We calculate the Young's modulus and Debye temperature of 11 crystals that contain strontium. We use PET-OMAD-S+D3(BJ) and run the calculations in UPET 0.3.1. The table below shows the results. These calculations do not show whether all of these crystals can be made. Some of them exist only on paper.

```
crystal              structure  Young's modulus (GPa)  elastic Debye temperature (K)
Sr4SeS3                  Pm-3m                     83                            315
SrS                  rock salt                     86                            335
BaSrZnMoO6               F-43m                    177                            467
Sr4Se3S                  Pm-3m                     75                            278
Na4SrCaV8O24              P422                     69                            402
SrCaAsBr                P4/mmm                     63                            267
Sr2Ca2AsPBr2            I4/mmm                     71                            292
SrCl2                 fluorite                     43                            248
NaSrIn3P4                P-43m                     36                            201
Sr2SeS                  P4/mmm                     79                            295
SrSnO3        cubic perovskite                    240                            541
```

Crystals with a higher Young's modulus mostly have a higher Debye temperature as well. Na4SrCaV8O24 has a Young's modulus of 69 GPa and a Debye temperature of 402 K. Sr2SeS has a higher Young's modulus, 79 GPa. Its Debye temperature, 295 K, is nonetheless lower. This pair goes against the trend. SrSnO3 has the highest Young's modulus in the table, at 240 GPa. NaSrIn3P4 has the lowest, at 36 GPa. The mean Young's modulus is 162 GPa for the 3 crystals that contain oxygen and 67 GPa for all others.